Calculations with r2SCAN+D4 in the unnamed code gave the minimum direct gap and volume per atom listed here for 9 crystals of space group P6_3mc. Mean atomic masses come from the formulas, not from the calculations.

```
crystal  minimum direct gap (eV)  volume per atom (Å³)  mean atomic mass (u)
CdSe                        1.08                28.529                  95.7
GaInSe2                     0.96                27.211                  85.6
ZnSe                        1.93                22.481                  72.2
GaInS2                      1.51                24.054                  62.2
MgSe                        3.38                26.035                  51.6
ZnS                         2.79                19.354                  48.7
SiC                         3.78                10.263                  20.0
AsH4F                       5.65                26.499                  16.3
H4NF                        6.84                10.060                   6.2
```

Across the table, the mean atomic mass tends to be higher in crystals whose volume per atom is larger. Compare AsH4F and ZnSe: the volume per atom is 26.499 Å³ for AsH4F and 22.481 Å³ for ZnSe, while the mean atomic mass is 16.3 u and 72.2 u. So the crystal with the larger volume per atom here has the lower mean atomic mass. CdSe has the largest volume per atom, 28.529 Å³, while H4NF has the smallest, 10.060 Å³.